**Films that contain niobium: mean nearest-neighbour distance and surface energy**

Each row is one of 6 films that contain niobium. The columns hold mean nearest-neighbour distance and surface energy. The values come from PET-OMat-S calculations run in UPET 0.3.1.

```
crystal         crystal structure    film  mean nearest-neighbour distance (Å)  surface energy (J/m²)
NbVC(11-20)                  P3m1   4.5 Å                                 2.02                    2.9
Ta2NbC3(10-10)              P-3m1  10.9 Å                                 2.12                    3.0
TiNbAlC(10-10)              P-3m1   5.3 Å                                 2.26                    2.4
NbPS(001)                    Immm  11.9 Å                                 2.48                    1.4
Nb5V2(100)                   C2/m   9.3 Å                                 2.59                    2.1
TiNbRu2(110)               P4/mmm   4.3 Å                                 2.59                    2.2
```

A larger mean nearest-neighbour distance tends to go with a lower surface energy. TiNbRu2(110) and NbPS(001) are one exception to this. The mean nearest-neighbour distance of TiNbRu2(110) is larger (2.59 Å against 2.48 Å). Its surface energy is higher (2.2 J/m² against 1.4 J/m²).